# Crystals that contain indium: Poisson's ratio, mean nearest-neighbour distance, refractive index and longitudinal speed of sound

Recorded below are the Poisson's ratio, mean nearest-neighbour distance, refractive index and longitudinal speed of sound of 6 crystals that contain indium. Every value was calculated with r2SCAN using the unnamed code.

```json
[
  {"crystal": "Al2GaInO6 (R3)", "Poisson's ratio": 0.29, "mean nearest-neighbour distance (Å)": 1.90, "long-wavelength refractive index": 1.917, "longitudinal speed of sound (km/s)": 8.0},
  {"crystal": "Al2Ga3InN6 (P31m)", "Poisson's ratio": 0.26, "mean nearest-neighbour distance (Å)": 1.93, "long-wavelength refractive index": 2.290, "longitudinal speed of sound (km/s)": 7.8},
  {"crystal": "TaInO4 (P2/c)", "Poisson's ratio": 0.32, "mean nearest-neighbour distance (Å)": 1.96, "long-wavelength refractive index": 2.120, "longitudinal speed of sound (km/s)": 6.0},
  {"crystal": "ScAl2InN4 (P4/mmm)", "Poisson's ratio": 0.22, "mean nearest-neighbour distance (Å)": 2.15, "long-wavelength refractive index": 2.610, "longitudinal speed of sound (km/s)": 9.0},
  {"crystal": "Li2In2SeS3 (C2)", "Poisson's ratio": 0.31, "mean nearest-neighbour distance (Å)": 2.46, "long-wavelength refractive index": 2.192, "longitudinal speed of sound (km/s)": 4.1},
  {"crystal": "ZnIn2Se4 (I-4)", "Poisson's ratio": 0.27, "mean nearest-neighbour distance (Å)": 2.51, "long-wavelength refractive index": 2.599, "longitudinal speed of sound (km/s)": 3.4}
]
```

The Poisson's ratio ranges from 0.22 for ScAl2InN4 to 0.32 for TaInO4. On the whole, the refractive index is lower where the Poisson's ratio is higher. An exception is TaInO4: its Poisson's ratio is higher than that of Al2GaInO6 (0.32 against 0.29), yet its refractive index is higher (2.120 against 1.917).